This table gives the volumes per atom of 12 crystals of space group Cm that contain arsenic. The values come from PET-OMAD-S calculations run in UPET. The mean atomic mass follows directly from the formula of each crystal.

| crystal | volume per atom (Å³) | mean atomic mass (u) |
|---|---|---|
| Al2Ga2AsN3 | 13.4 | 39 |
| Ga2AsN | 16.1 | 57 |
| TaMoAs4 | 17.1 | 96 |
| AlBAs2 | 17.9 | 47 |
| Al2Ga2AsP3 | 20.9 | 45 |
| Mg6SbAs3 | 22.2 | 49 |
| Al5GaAs6 | 22.9 | 55 |
| Al3InAs3P | 23.4 | 56 |
| Al3InAs4 | 24.1 | 62 |
| Ga5InSb5As | 28.4 | 96 |
| In4SbAs3 | 29.8 | 101 |
| Cs4Mg2SbAsI2 | 43.6 | 103 |

In most cases, the crystal with the higher mean atomic mass also has the larger volume per atom. Some pairs break this pattern. TaMoAs4 and Al5GaAs6 form an exception. The mean atomic mass of TaMoAs4 is 96 u, against 55 u for Al5GaAs6. The volume per atom of TaMoAs4 is 17.1 Å³, which is smaller than the 22.9 Å³ of Al5GaAs6. Ga2AsN is a further exception. Its mean atomic mass is higher than that of Al2Ga2AsP3, at 57 u against 45 u. Its volume per atom is nevertheless smaller, at 16.1 Å³ against 20.9 Å³.